# A table of Fermi velocities for crystals that contain calcium

The table below collects the Fermi velocities for 9 crystals that contain calcium, computed with PBE in Elk 10.4.9. Keep in mind that the mean atomic mass is not an output of the calculations, because the formula fixes it.

| crystal | structure | mean Fermi velocity (×10⁵ m/s) | mean atomic mass (u) |
|---|---|---|---|
| Ca3Mg | Fm-3m | 3.11 | 36.13 |
| CaCuSO | Pmmm | 5.86 | 37.92 |
| Ca3Cd | Fm-3m | 2.90 | 58.16 |
| Ca3In | Fm-3m | 4.23 | 58.76 |
| CaLa2Sc | P-3m1 | 1.88 | 90.71 |
| CaLa2Ti | P-3m1 | 2.27 | 91.44 |
| CaLa2Zr | P-3m1 | 2.57 | 102.28 |
| CaHg | CsCl type | 7.55 | 120.33 |
| CaLa2Hf | P-3m1 | 2.64 | 124.10 |

Knowing the mean atomic mass of one of these crystals wouldn't let us guess its Fermi velocity with any confidence. The 4 crystals that contain lanthanum have a mean Fermi velocity of 2.34 ×10⁵ m/s, and the rest a mean of 4.73 ×10⁵ m/s.